Listed here are 7 crystals of space group I422 that contain fluorine together with their volume per atom, maximum atomic spin moment and lattice parameter c. The calculations used PBE+U as implemented in VASP 6.6.1.

```
crystal   volume per atom (Å³)  max. spin moment of an atom (μB)   c (Å)
MgFe2F8                   11.7                               4.4  10.035
Fe2PbF8                   15.1                               4.4  11.881
MgMn2F8                   12.5                               3.9   9.926
CaCr2F8                   13.0                               3.0  10.898
BaCr2F8                   15.4                               3.0  12.487
KLuCo2F8                  14.2                               2.8  10.320
CdNi2F8                   13.2                               1.1  10.433
```

On the whole, lattice parameter c follows volume per atom: where the volume per atom is larger, the lattice parameter c tends to be larger. The trend does not hold for KLuCo2F8 and CaCr2F8. Although the volume per atom of KLuCo2F8 is larger (14.2 Å³ versus 13.0 Å³), its lattice parameter c is smaller (10.320 Å versus 10.898 Å). Of all entries, BaCr2F8 has the largest lattice parameter c (12.487 Å) and MgMn2F8 the smallest (9.926 Å).